## Table of minimum direct gaps for crystals of space group P3m1

The table lists the minimum direct gaps of 10 crystals of space group P3m1, calculated with HSEsol in the unnamed code. Before these calculations, the structures were relaxed with PBEsol. No calculation is needed for the mean atomic mass, which follows from the formula.

| crystal | mean atomic mass (u) | minimum direct gap (eV) |
|---|---|---|
| ZnCdO2 | 52.4 | 1.38 |
| AlGa2Sb2As | 80.8 | 0.83 |
| ScGaN2 | 35.7 | 3.42 |
| MgZnO2 | 30.4 | 3.41 |
| GaIn2N3 | 56.9 | 1.01 |
| LaYO3 | 55.2 | 5.90 |
| Zn5HgTe3Se3 | 95.6 | 0.38 |
| Zn5CdTe3Se3 | 88.3 | 0.89 |
| LaY2GaO6 | 48.2 | 3.42 |
| Ga3AlN4 | 36.5 | 3.57 |

Of the crystals listed, LaYO3 has the largest minimum direct gap, at 5.90 eV, and Zn5HgTe3Se3 the smallest minimum direct gap, at 0.38 eV. On the whole, the mean atomic mass falls as the minimum direct gap rises, though not in every case. An exception is LaYO3: its minimum direct gap is larger than that of MgZnO2 (5.90 eV against 3.41 eV), yet its mean atomic mass is higher (55.2 u against 30.4 u). Averaged over the 4 crystals that contain oxygen, the minimum direct gap is 3.53 eV, against 1.68 eV for the rest.